## The ionisation energy, surface energy and electron affinity of films with (11-20) faces that contain germanium

The following table contains the ionisation energy, surface energy and electron affinity of 11 films with (11-20) faces that contain germanium. These values were obtained by calculation with PBE, run in GPAW 26.7.0.

\begin{tabular}{lrrrrr}
\hline
crystal & crystal structure & film & ionisation energy (eV) & surface energy (J/m²) & electron affinity (eV) \\
\hline
KNaGe7(11-20) & P3m1 & 9.4 Å & 2.94 & 0.35 & 2.89 \\
Mg4SiGe(11-20) & R-3m & 9.0 Å & 3.82 & 0.75 & 3.38 \\
CaAl2Ge2(11-20) & P-3m1 & 4.2 Å & 4.38 & 0.75 & 3.60 \\
SiGe2Pb3(11-20) & P3m1 & 4.5 Å & 4.41 & 0.43 & 4.05 \\
Ge2SnPb(11-20) & R3m & 4.5 Å & 4.40 & 0.46 & 4.12 \\
Ge2SnTeSe2(11-20) & P3m1 & 6.2 Å & 4.86 & 0.30 & 4.21 \\
GeTe(11-20) & R3m & 6.3 Å & 4.98 & 0.32 & 4.31 \\
Si2GeC(11-20) & P3m1 & 8.7 Å & 4.52 & 0.20 & 4.38 \\
SiGeC(11-20) & P3m1 & 10.0 Å & 4.61 & 0.59 & 4.40 \\
SiGe6C(11-20) & P3m1 & 9.6 Å & 4.42 & 0.64 & 4.40 \\
ZnGeN2(11-20) & P3m1 & 6.4 Å & 5.38 & 1.05 & 4.97 \\
\hline
\end{tabular}

- Crystals with a larger electron affinity tended to have a higher ionisation energy as well.
- One exception was SiGe6C(11-20), whose electron affinity of 4.40 eV was larger than the 4.21 eV of Ge2SnTeSe2(11-20), while its ionisation energy, 4.42 eV, was lower than that of Ge2SnTeSe2(11-20), 4.86 eV.
- SiGeC(11-20) and GeTe(11-20) formed another exception. Even though SiGeC(11-20) showed a larger electron affinity than GeTe(11-20) (4.40 eV and 4.31 eV), the ionisation energy calculated for SiGeC(11-20), 4.61 eV, was lower than the 4.98 eV calculated for GeTe(11-20).